Crystals of two elements: calculated volume per atom and density of states near the Fermi level

Each row of the table below is one of 10 crystals of two elements. The columns give the volume per atom and density of states near the Fermi level, which we calculated with PBEsol in Quantum ESPRESSO 7.5.

<table>
<tr><th>crystal</th><th>structure</th><th>volume per atom (Å³)</th><th>DOS within 0.2 eV of the Fermi level (states/eV per atom)</th></tr>
<tr><td>Si2Sn</td><td>Imma</td><td>24.0</td><td>0.13</td></tr>
<tr><td>Cd3Ag2</td><td>P4/mmm</td><td>18.6</td><td>0.24</td></tr>
<tr><td>Ta5Mo3</td><td>R32</td><td>17.1</td><td>1.07</td></tr>
<tr><td>Zn3In</td><td>Cu3Au type</td><td>16.8</td><td>0.30</td></tr>
<tr><td>Al4Cu</td><td>I4/mmm</td><td>14.9</td><td>0.34</td></tr>
<tr><td>AuO2</td><td>I4_1/amd</td><td>13.7</td><td>0.38</td></tr>
<tr><td>Nb4C3</td><td>R3m</td><td>12.2</td><td>0.44</td></tr>
<tr><td>NbNi3</td><td>Pmmn</td><td>11.9</td><td>0.64</td></tr>
<tr><td>GeC</td><td>rock salt</td><td>10.2</td><td>0.41</td></tr>
<tr><td>CrFe3</td><td>P-6m2</td><td>10.2</td><td>1.31</td></tr>
</table>

When we sorted the crystals by density of states near the Fermi level, the volume per atom mostly went the other way: where the density of states near the Fermi level was higher, the volume per atom was usually smaller. The trend breaks for Ta5Mo3 and AuO2. Although the density of states near the Fermi level of Ta5Mo3 is higher (1.07 states/eV per atom, compared with 0.38 states/eV per atom for AuO2), the volume per atom of Ta5Mo3 is larger (17.1 Å³, compared with 13.7 Å³).